# Elastic constant C13 and density for a set of crystals of space group P4/mmm

The table lists 12 crystals of space group P4/mmm with their elastic constant C13 and density. We calculate all values with MACE-MPA-0 in MACE.

```
crystal      C13 (GPa)  density (g/cm³)
FeCo6Pt7           182             15.5
ZrHf5N6            164             12.6
TiNi2W             158             10.9
NbRu2PbO6          155              8.2
Ba2TaNbO6           93              7.5
Ba4Sn5PbO15         79              7.3
Ti2ZnAg            105              6.8
Ba2YTaO6            63              6.7
InPbS2              28              6.4
NaLaZr2O6          106              5.1
TiCdSO2             30              5.0
CaTiSeO2            24              4.1
```

CaTiSeO2 shows the lowest density, 4.1 g/cm³. FeCo6Pt7 shows the highest, 15.5 g/cm³. As a rule, a higher density comes with a higher elastic constant C13. The rule is a tendency, not a law. An exception is Ba4Sn5PbO15 against NaLaZr2O6: Ba4Sn5PbO15 has the higher density of the two (7.3 g/cm³ against 5.1 g/cm³), yet its elastic constant C13 of 79 GPa is lower than that of NaLaZr2O6 (106 GPa). Group the crystals. Those that contain oxygen (7 of them) average 6.3 g/cm³ in density. The remaining ones average 10.4 g/cm³. Not every crystal here is known to be makeable. These calculations do not settle that, and some crystals exist only on paper.